Here we give calculated density of states near the Fermi level, Fermi velocity and lattice parameter c for 9 crystals with the hcp structure. All values come from WC runs in SIESTA.

| crystal | DOS within 0.2 eV of the Fermi level (states/eV per atom) | mean Fermi velocity (×10⁵ m/s) | c (Å) |
|---|---|---|---|
| Al | 0.410 | 14.993 | 4.6723 |
| Cd | 0.216 | 13.517 | 5.3685 |
| Ti | 1.062 | 2.775 | 4.5904 |
| In | 0.451 | 13.897 | 5.3323 |
| Sc | 1.915 | 2.478 | 5.0909 |
| Pb | 0.530 | 11.902 | 5.7696 |
| La | 1.826 | 3.439 | 5.9881 |
| Li | 0.487 | 7.986 | 5.0142 |
| Fe | 1.176 | 3.702 | 3.8545 |

In this table, lattice parameter c and Fermi velocity show no clear relation. The largest lattice parameter c in the table belongs to La (5.9881 Å), the smallest to Fe (3.8545 Å). With almost equal lattice parameters c, 5.0909 Å for Sc and 5.0142 Å for Li, the two still differ clearly in Fermi velocity: 2.478 ×10⁵ m/s against 7.986 ×10⁵ m/s.